Calculated values of maximum zone-centre phonon frequency without LO shift and density are tabulated for 11 crystals that contain antimony. The method is PBEsol and the program CP2K 2026.2. The mean atomic mass column is obtained from the formula, not from the calculations.

| crystal | max. phonon at Γ, no LO shift (cm⁻¹) | density (g/cm³) | mean atomic mass (u) |
|---|---|---|---|
| Pb2SbI (P3m1) | 115.92 | 6.648 | 165.8 |
| BiSb (R3m) | 118.71 | 8.155 | 165.4 |
| In3Sb2As (Imm2) | 208.70 | 5.520 | 110.5 |
| Al2GaIn3Sb6 (P3m1) | 311.08 | 5.081 | 99.9 |
| AlGaInSb3 (P3m1) | 301.94 | 5.051 | 96.1 |
| GaSb2As2P (Imm2) | 311.87 | 5.425 | 82.3 |
| AlSb (zinc blende) | 310.07 | 4.094 | 74.4 |
| GaSbAsP (R3m) | 367.81 | 4.552 | 74.3 |
| BSb (zinc blende) | 587.36 | 5.968 | 66.3 |
| Al2GaSbAs2 (I-4m2) | 360.39 | 4.296 | 65.9 |
| Al4Sb3P (P-43m) | 359.36 | 3.812 | 63.0 |

- The highest maximum zone-centre phonon frequency without LO shift belongs to BSb (587.36 cm⁻¹) and the lowest to Pb2SbI (115.92 cm⁻¹).
- There is a general tendency for the maximum zone-centre phonon frequency without LO shift to decrease as the mean atomic mass increases.
- The tendency does not hold for GaSbAsP and Al4Sb3P. Although GaSbAsP has the higher mean atomic mass of the two (74.3 u, 63.0 u), its maximum zone-centre phonon frequency without LO shift of 367.81 cm⁻¹ is higher than the 359.36 cm⁻¹ of Al4Sb3P.
- Compare BSb and Al2GaSbAs2: the mean atomic mass is 66.3 u and 65.9 u, practically the same, but the maximum zone-centre phonon frequency without LO shift is 587.36 cm⁻¹ and 360.39 cm⁻¹.